Point defects in crystals that contain oxygen and their gap between filled and empty levels, maximum shift of a host atom and outward shift of the neighbours

The following table gives calculated values for the gap between filled and empty levels, maximum shift of a host atom and outward shift of the neighbours of 18 point defects in crystals that contain oxygen. All values come from PBE calculations performed in VASP.

```
crystal	crystal structure	defect	gap between filled and empty levels (eV)	max. shift of a host atom (Å)	mean outward shift of neighbours (Å)
Zn5CdO6	P3m1	O vacancy (site 5 of 6), cell of 35 atoms	0.133	0.299	-0.2
Mg3Zn2CdO6	Pm	Mg vacancy (site 1 of 3), cell of 23 atoms	0.000	0.330	0.3
GaCuW2O8	P2	Cu-on-W antisite (6-fold site), cell of 24 atoms	0.000	0.203	0.1
Hf2SiSnO8	I-4m2	Hf vacancy (4-fold site), cell of 23 atoms	0.000	0.249	0.0
TiSiO4	I-4m2	Si-on-Ti antisite, −1.5% biaxial strain in the (001) plane, cell of 24 atoms	3.681	0.164	-0.2
CsLiH4SO5	Cm	O vacancy (site 3 of 4), cell of 23 atoms	4.325	0.728	-0.7
ZnCr2O4	I4_1/amd	O vacancy, cell of 27 atoms	0.825	0.370	-0.1
MgZn2O3	Cmc2_1	Zn-on-Mg antisite, cell of 24 atoms	1.226	0.032	0.0
MgO	wurtzite	Mg vacancy, cell of 35 atoms	0.000	0.316	0.2
Hf2TiSiO8	Cmm2	O vacancy (site 3 of 4), cell of 23 atoms	0.060	0.233	0.1
LaTaO4	P2_1/c	O vacancy (site 3 of 4), cell of 23 atoms	0.271	0.168	0.0
Mg2AlGa3O8	Cm	Mg-on-Ga antisite (4-fold site), cell of 28 atoms	0.000	0.095	0.1
AlGaCu2O4	P-3m1	Cu-on-Al antisite, cell of 32 atoms	0.000	0.095	0.1
GeSnO4	I4_1md	O vacancy (next to 1 Ge and 2 Sn), cell of 35 atoms	1.114	0.577	-0.1
Mg7ZnO8	P2/m	O vacancy (site 1 of 4), cell of 31 atoms	1.380	0.016	0.0
LuYTa2O8	C2	Lu-on-Ta antisite (site 1 of 2), cell of 24 atoms	0.087	0.267	0.2
Mg6ZnCdO8	P4/mmm	Cd-on-Mg antisite (site 1 of 3), cell of 32 atoms	1.140	0.137	0.1
AlGa2InO6	Cm	Al-on-Ga antisite (site 2 of 2), cell of 30 atoms	2.122	0.083	-0.1
```

A larger gap between filled and empty levels is usually accompanied by a smaller outward shift of the neighbours in this table. An exception is the O vacancy in Mg7ZnO8 compared with the O vacancy in Zn5CdO6. Its gap between filled and empty levels is larger: 1.380 eV versus 0.133 eV. Its outward shift of the neighbours is larger: 0.0 Å versus -0.2 Å.